Results for crystals of three elements: density, mean nearest-neighbour distance and formation energy

The density, mean nearest-neighbour distance and formation energy in the following table are calculated values. They were obtained with PBEsol in VASP 6.6.1 for 12 crystals of three elements. Unlike the other columns, the mean atomic mass comes straight from the formula and not from the calculations.

```
crystal   structure  density (g/cm³)  mean nearest-neighbour distance (Å)  formation energy (eV/atom)  mean atomic mass (u)
TaBiO4         C2/c             9.61                               1.9988                       -2.30                  75.7
Hg5Te4Se         Cm             7.91                               2.7578                       -0.15                 159.2
SnBi2Se4       Cccm             7.10                               2.9107                       -0.31                 121.8
ZnHgSe2       P-4m2             6.89                               2.5069                       -0.41                 106.0
NbCr5C6        Pmmm             6.70                               2.0281                        0.01                  35.4
ZrTiC2       P4/nmm             5.92                               2.1610                       -0.85                  40.8
MgSnTe2        R-3m             5.76                               3.0235                       -0.53                  99.6
MgHfAs2       I-42d             5.41                               2.5820                       -0.43                  88.2
ZrTiO4         Pmmm             4.84                               2.0021                       -3.26                  33.8
LaNbS4        I-4m2             3.63                               2.4700                       -1.17                  60.0
TiMoS5       Pmn2_1             3.15                               2.2156                       -0.51                  43.4
Mg5Se2S3        R3m             2.61                               2.4752                       -1.33                  37.6
```

If you compare the mean atomic mass and the mean nearest-neighbour distance column, you will see that a higher mean atomic mass mostly goes with a larger mean nearest-neighbour distance. One exception is TaBiO4, whose mean atomic mass of 75.7 u is higher than the 37.6 u of Mg5Se2S3, whilst its mean nearest-neighbour distance, 1.9988 Å, is smaller than 2.4752 Å.